### Point defects in crystals that contain oxygen: change in volume per atom, distance to the site's neighbours and density of states near the Fermi level

The table covers 14 point defects in crystals that contain oxygen. Its columns give the change in volume per atom, distance to the site's neighbours and density of states near the Fermi level, as calculated with PBEsol in the unnamed plane-wave code.

```
crystal    crystal structure                                                            defect  change in volume (%)  mean distance to neighbours (Å)  DOS within 0.4 eV of the Fermi level (states/eV per atom)
Ti4O5                   I4/m                                                            25% Cd                  12.2                           2.2503                                                      0.427
Ca2CuO3                 Immm                                         S-doped, cell of 30 atoms                   6.4                           2.1519                                                      0.132
TaNb2WO8                Cmm2                                                            25% Sb                   3.3                           2.2710                                                      0.352
TiW2MoO8                  Cm                                                           6.25% N                   2.4                           1.9443                                                      0.235
CsO2                  I4/mmm  S-doped, −2% biaxial strain in the (001) plane, cell of 24 atoms                   2.3                           1.5497                                                      1.121
RuO2                P4_2/mnm                                         F-doped, cell of 24 atoms                   1.0                           2.0806                                                      0.618
Hf6O                   P-31c                                                             25% C                   0.7                           2.2432                                                      0.625
Ti2O3                   R-3c                                                           4.17% F                   0.7                           2.1701                                                      0.599
RuWO5                   Amm2                    5% N, +0.75% biaxial strain in the (100) plane                   0.2                           1.8261                                                      0.270
VO2                     Pnma                                        Cr-doped, cell of 24 atoms                   0.1                           1.9269                                                      0.470
SrNi4O8                 R-3m                                         N-doped, cell of 26 atoms                  -0.5                           1.8565                                                      0.527
Ba2TiRuO6              Fm-3m                                         V-doped, cell of 40 atoms                  -0.7                           1.9386                                                      0.311
BaBiO3                   R-3                                        Pb-doped, cell of 30 atoms                  -0.8                           2.1875                                                      0.115
Mg2Sc6O                Fm-3m                                        Mn-doped, cell of 36 atoms                  -1.3                           3.0755                                                      1.139
```

Of the crystals in the table, Mn-doped Mg2Sc6O has the highest density of states near the Fermi level, at 1.139 states/eV per atom. Pb-doped BaBiO3 has the lowest, at 0.115 states/eV per atom. Knowing the change in volume per atom of a crystal in this table says little about its density of states near the Fermi level.